This table covers 6 crystals that contain tellurium. For each, it gives the effective hole mass, band gap and effective electron mass. We calculated them with r2SCAN+D3(BJ) in VASP 6.6.1. All structures were first relaxed with PBE. The calculations here used those structures.

```
crystal           hole mass (mₑ)  band gap (eV)  electron mass (mₑ)
CsKTeCl6 (F-43m)             2.3            2.9                0.67
Mg6HgTe7 (R3m)               0.3            1.1                0.15
Al2TeC (R3m)                 0.3            0.4                0.31
Mg2Cd3HgTe6 (Cm)             0.3            1.2                0.12
Zn6HgTe7 (R3m)               0.3            0.8                0.08
Cd6HgTe7 (R3m)               0.2            0.6                0.06
```

The effective electron mass tends to follow the effective hole mass. When the effective hole mass is larger, the effective electron mass is mostly larger. Of all crystals here, CsKTeCl6 has the largest effective electron mass, with 0.67 mₑ. At the other end is Cd6HgTe7, with 0.06 mₑ.